## Results for sheets that contain sulfur: interlayer binding energy, mean nearest-neighbour distance and layer spacing

The interlayer binding energy, mean nearest-neighbour distance and layer spacing given here for 15 sheets that contain sulfur were obtained by calculation, with PET-OMat-S+D3(BJ) as the method and UPET as the code.

```
crystal                            form  binding energy of the two layers (J/m²)  mean nearest-neighbour distance (Å)  layer spacing (Å)
ScGaS3               parallel, S over S                                     0.33                               2.3410             9.5474
PtS2                parallel, S over Pt                                     0.43                               2.3879             5.2620
MoS2             turned 180°, S over Mo                                     0.46                               2.3986             6.1229
WS2               turned 180°, S over S                                     0.39                               2.4089             6.6032
Ga2SeS           turned 180°, S over Se                                     0.19                               2.4120             8.4170
PtSeS              parallel, Se over Se                                     0.61                               2.4446             4.8710
GaInS2              parallel, S over Ga                                     0.28                               2.4475             7.9118
WSeS          parallel, S over a hollow                                     0.53                               2.4535             6.2911
GeSeS             turned 180°, S over S                                     0.32                               2.4787             5.9916
WTeS                 parallel, S over W                                     0.59                               2.5247             6.4295
ZrS2     turned 180°, S over a deeper S                                     0.37                               2.5594             5.7838
HfSeS              parallel, Se over Hf                                     0.35                               2.5831             6.0964
SnSeS            turned 180°, Se over S                                     0.20                               2.6410             6.6885
Bi2S3                parallel, S over S                                     0.18                               2.7767            10.1281
Bi2Se2S         turned 180°, Se over Bi                                     0.32                               2.8744             9.5475
```

The largest layer spacing in this set belongs to Bi2S3 (10.1281 Å), and the smallest layer spacing belongs to PtSeS (4.8710 Å). The two properties tend to move in opposite directions: where the interlayer binding energy is higher, the layer spacing is usually smaller.

A counterexample appears with WTeS and ZrS2: with 0.59 J/m² against 0.37 J/m², WTeS has the higher interlayer binding energy, and still its layer spacing is larger, at 6.4295 Å compared with 5.7838 Å. The comparison of WS2 with GeSeS gives another exception. Although the interlayer binding energy of WS2 is higher at 0.39 J/m², against 0.32 J/m² for GeSeS, its layer spacing of 6.6032 Å is larger than the 5.9916 Å found for GeSeS. A mean layer spacing of 8.6254 Å is found for the 3 crystals that contain gallium, and one of 6.6513 Å for the remaining crystals.